Here we have 15 crystals of space group R3m, and for each one the table lists the volume per atom and density of states near the Fermi level, which we calculated with rev-vdW-DF2 in VASP 6.6.1.

| crystal | volume per atom (Å³) | DOS within 0.2 eV of the Fermi level (states/eV per atom) |
|---|---|---|
| Al2Ga3As2N3 | 15.82 | 0.19 |
| ZrPbTe3 | 32.24 | 0.33 |
| NbSi4Ge4C | 19.52 | 0.39 |
| Ge3C2 | 14.90 | 0.19 |
| NbSiC2 | 12.72 | 0.55 |
| TiNbCN | 10.48 | 0.35 |
| SiGe2Sn | 25.69 | 0.06 |
| GaBSbAs | 20.33 | 0.38 |
| Hf2Si3C5 | 12.53 | 0.27 |
| In3BiTe4Se2 | 29.91 | 0.25 |
| GaGe2SbTe5 | 29.00 | 0.34 |
| CdSiP2 | 22.11 | 0.27 |
| PdPtSe2 | 19.68 | 0.56 |
| GaInSbN | 20.17 | 0.22 |
| Mn2BiBr | 22.48 | 0.79 |

So here the volume per atom doesn't follow the density of states near the Fermi level in any obvious way. Take the 3 crystals that contain tellurium. Their mean volume per atom is 30.38 Å³. For the remaining crystals it's 18.04 Å³. The volume per atom spans from 10.48 Å³ for TiNbCN up to 32.24 Å³ for ZrPbTe3.